The table below lists the calculated surface energy, band gap and electron affinity of 13 films that contain arsenic. All values were obtained with PBEsol in Quantum ESPRESSO.

| crystal | crystal structure | film | surface energy (J/m²) | band gap (eV) | electron affinity (eV) |
|---|---|---|---|---|---|
| B6As(0001) | R-3m | 7.9 Å | 2.74 | 1.3 | 4.286 |
| Al6SbAsP4(010) | Cm | 17.9 Å | 0.99 | 0.5 | 4.577 |
| Al4GaAs2P3(11-20) | R3m | 5.9 Å | 0.94 | 0.3 | 5.177 |
| Al5As3P2(11-20) | R3m | 7.9 Å | 0.85 | 1.1 | 4.408 |
| ScAsO4(110) | I4_1/amd | 7.1 Å | 0.83 | 3.2 | 4.644 |
| Mg2As2O7(110) | C2/m | 5.1 Å | 0.65 | 3.3 | 4.342 |
| Al3SbAsP(010) | Cm | 4.1 Å | 0.63 | 1.8 | 3.818 |
| AlGaAsP(010) | Pmc2_1 | 20.4 Å | 0.62 | 0.9 | 4.218 |
| Al2Ga2InAs5(11-20) | R3m | 4.1 Å | 0.56 | 1.7 | 3.728 |
| Al2Ga3Sb4As(100) | Imm2 | 4.3 Å | 0.52 | 0.8 | 4.154 |
| In3As2P(11-20) | P3m1 | 4.3 Å | 0.48 | 1.6 | 3.602 |
| SrCd2As2(10-11) | P-3m1 | 10.2 Å | 0.44 | 0.5 | 3.323 |
| Cd4As2S(11-20) | P3m1 | 6.7 Å | 0.26 | 1.0 | 4.168 |

Crystals with a higher surface energy tend to have a larger electron affinity as well. An exception is B6As(0001): its surface energy is higher than that of ScAsO4(110) (2.74 J/m² against 0.83 J/m²), yet its electron affinity is smaller (4.286 eV against 4.644 eV). Al2Ga2InAs5(11-20) and Cd4As2S(11-20) likewise do not follow the pattern: with a surface energy of 0.56 J/m², Al2Ga2InAs5(11-20) lies above Cd4As2S(11-20) at 0.26 J/m², but the electron affinity of Al2Ga2InAs5(11-20), 3.728 eV, is smaller than the 4.168 eV found for Cd4As2S(11-20). The values of the surface energy span from 0.26 J/m², found for Cd4As2S(11-20), to 2.74 J/m², found for B6As(0001).